Screening of point defects in crystals that contain sulfur by gap between filled and empty levels and maximum atomic spin moment

The table below lists the gap between filled and empty levels and maximum atomic spin moment of 12 point defects in crystals that contain sulfur, all calculated with PBE0 in VASP 6.6.1. We took structures that had already been relaxed with r2SCAN.

```
crystal   crystal structure                                      defect  gap between filled and empty levels (eV)  max. spin moment of an atom (μB)
Ga2TeS2              I4_1md                  Pb-doped, cell of 30 atoms                                     1.379                               0.3
MgS               rock salt           Mg interstitial, cell of 55 atoms                                     1.062                               0.1
ZrP2S6               P4_2/m                  Pb-doped, cell of 36 atoms                                     2.105                               0.3
ZnS                  P6_3mc                  Zr-doped, cell of 32 atoms                                     0.909                               1.2
NaLi3S2               Fd-3m            S interstitial, cell of 25 atoms                                     0.000                               0.4
AlIn3S6                  R3                  Hg-doped, cell of 30 atoms                                     0.000                               0.1
TiSn3S8                R-3m                   P-doped, cell of 24 atoms                                     1.757                               0.3
Cd8SeS7                Cmmm  Cd vacancy (site 4 of 4), cell of 31 atoms                                     0.000                               0.2
CrCuS2                  R3m          S-on-Cu antisite, cell of 28 atoms                                     0.000                               3.1
Y4MgZnS8              F-43m                                     12.5% P                                     0.000                               0.3
PtS                P4_2/mmc                  Fe-doped, cell of 32 atoms                                     2.257                               2.1
CdS2                   Pa-3                  Br-doped, cell of 24 atoms                                     1.819                               0.5
```

We see no clear connection between the gap between filled and empty levels and the maximum atomic spin moment across these crystals.